**Calculated density of states at the Fermi level and density of states near the Fermi level for crystals of three elements**

Let's start with the table. It has 8 crystals of three elements, and the density of states at the Fermi level and density of states near the Fermi level for each come from calculations with LDA in SIESTA.

```
crystal  structure  DOS at the Fermi level (states/eV per atom)  DOS within 0.2 eV of the Fermi level (states/eV per atom)
GeSn2C         R3m                                        0.165                                                       0.17
ZnSiN2       P-6m2                                        0.254                                                       0.26
ZrTaC2      P4/mmm                                        0.280                                                       0.28
NbMoS4       P-6m2                                        0.431                                                       0.43
TaSnSe4       P2/m                                        0.510                                                       0.44
MgSiN2       P-6m2                                        0.599                                                       0.55
WAsI         P-6m2                                        0.800                                                       0.77
Fe2CoPd     P4/mmm                                        1.032                                                       1.04
```

The density of states at the Fermi level spans from 0.165 states/eV per atom for GeSn2C up to 1.032 states/eV per atom for Fe2CoPd. The ranking is identical for density of states at the Fermi level and density of states near the Fermi level: every crystal sits in the same place in both.